The table below lists the calculated band gap, surface energy, mean nearest-neighbour distance and electron affinity of 9 films with (010) faces, obtained with PBEsol in Quantum ESPRESSO 7.5.

| crystal | crystal structure | film | band gap (eV) | surface energy (J/m²) | mean nearest-neighbour distance (Å) | electron affinity (eV) |
|---|---|---|---|---|---|---|
| LaYSc2O6(010) | Cm | 6.9 Å | 2.8 | 1.20 | 2.0423 | 1.74 |
| Y2HfSiO7(010) | Cm | 4.6 Å | 3.2 | 1.31 | 1.8479 | 1.59 |
| Zn2Cd2TeSe3(010) | Cm | 10.5 Å | 1.4 | 0.24 | 2.4948 | 4.07 |
| HfO2(010) | Pca2_1 | 10.0 Å | 3.6 | 2.00 | 2.0507 | 3.47 |
| ZrS2(010) | P2_1/c | 6.3 Å | 0.8 | 1.06 | 2.4154 | 3.56 |
| Ti2N2O(010) | Cmc2_1 | 6.0 Å | 2.2 | 1.42 | 1.7953 | 2.66 |
| Al4CO4(010) | Cmc2_1 | 8.6 Å | 0.6 | 2.52 | 1.7653 | 4.99 |
| MgCd3Se2S2(010) | Cm | 8.4 Å | 1.8 | 0.41 | 2.4810 | 4.20 |
| Ta3N5(010) | Cmcm | 10.2 Å | 1.3 | 1.63 | 1.9475 | 4.90 |

Of all entries, HfO2(010) shows the largest band gap (3.6 eV), while Al4CO4(010) shows the smallest (0.6 eV). As a rule, though not without exceptions, a larger band gap goes with a smaller electron affinity in this table. Compare HfO2(010) with LaYSc2O6(010). With 3.6 eV against 2.8 eV, HfO2(010) has the larger band gap, and still its electron affinity is larger: 3.47 eV against 1.74 eV. Splitting the table helps. For the 5 crystals that contain oxygen, the mean band gap is 2.5 eV, and for the remaining ones it is 1.3 eV.